Results for films with (001) faces: ionisation energy, electron affinity and minimum direct gap

Using VASP with r2SCAN, we obtained the ionisation energy, electron affinity and minimum direct gap of 11 films with (001) faces, listed in the table below. Structures used here come from earlier relaxations with PBEsol.

```json
[
  {"crystal": "MgF2(001)", "crystal structure": "rutile", "film": "13.7 Å", "ionisation energy (eV)": 8.27, "electron affinity (eV)": 1.31, "minimum direct gap (eV)": 6.96},
  {"crystal": "CsBr(001)", "crystal structure": "rock salt", "film": "10.8 Å", "ionisation energy (eV)": 5.92, "electron affinity (eV)": 0.94, "minimum direct gap (eV)": 4.99},
  {"crystal": "CsI(001)", "crystal structure": "rock salt", "film": "15.3 Å", "ionisation energy (eV)": 5.70, "electron affinity (eV)": 1.10, "minimum direct gap (eV)": 4.60},
  {"crystal": "SiGeO4(001)", "crystal structure": "P2_1/c", "film": "9.4 Å", "ionisation energy (eV)": 7.56, "electron affinity (eV)": 4.29, "minimum direct gap (eV)": 3.27},
  {"crystal": "BaH2(001)", "crystal structure": "Pnma", "film": "11.6 Å", "ionisation energy (eV)": 3.82, "electron affinity (eV)": 0.83, "minimum direct gap (eV)": 3.21},
  {"crystal": "AgCl(001)", "crystal structure": "rock salt", "film": "16.3 Å", "ionisation energy (eV)": 5.51, "electron affinity (eV)": 4.01, "minimum direct gap (eV)": 2.75},
  {"crystal": "CaTe(001)", "crystal structure": "rock salt", "film": "18.9 Å", "ionisation energy (eV)": 4.82, "electron affinity (eV)": 2.85, "minimum direct gap (eV)": 1.97},
  {"crystal": "TiO2(001)", "crystal structure": "rutile", "film": "4.4 Å", "ionisation energy (eV)": 5.62, "electron affinity (eV)": 3.87, "minimum direct gap (eV)": 1.83},
  {"crystal": "PbTe(001)", "crystal structure": "rock salt", "film": "12.9 Å", "ionisation energy (eV)": 4.67, "electron affinity (eV)": 3.34, "minimum direct gap (eV)": 1.33},
  {"crystal": "Si(001)", "crystal structure": "diamond", "film": "13.6 Å, H-capped", "ionisation energy (eV)": 5.09, "electron affinity (eV)": 3.86, "minimum direct gap (eV)": 1.23},
  {"crystal": "Ge3Sn(001)", "crystal structure": "C2/m", "film": "14.3 Å, H-capped", "ionisation energy (eV)": 4.21, "electron affinity (eV)": 3.96, "minimum direct gap (eV)": 0.25}
]
```

The minimum direct gap spans from 0.25 eV for Ge3Sn(001) to 6.96 eV for MgF2(001). In most pairs of crystals, the one with the larger minimum direct gap also has the higher ionisation energy. BaH2(001) and Si(001) go against this tendency. BaH2(001) has the larger minimum direct gap (3.21 eV against 1.23 eV), yet its ionisation energy, 3.82 eV, is lower than that of Si(001), 5.09 eV. SiGeO4(001) and BaH2(001) nearly match in minimum direct gap (3.27 eV and 3.21 eV). In ionisation energy they are clearly apart, with 7.56 eV for SiGeO4(001) and 3.82 eV for BaH2(001).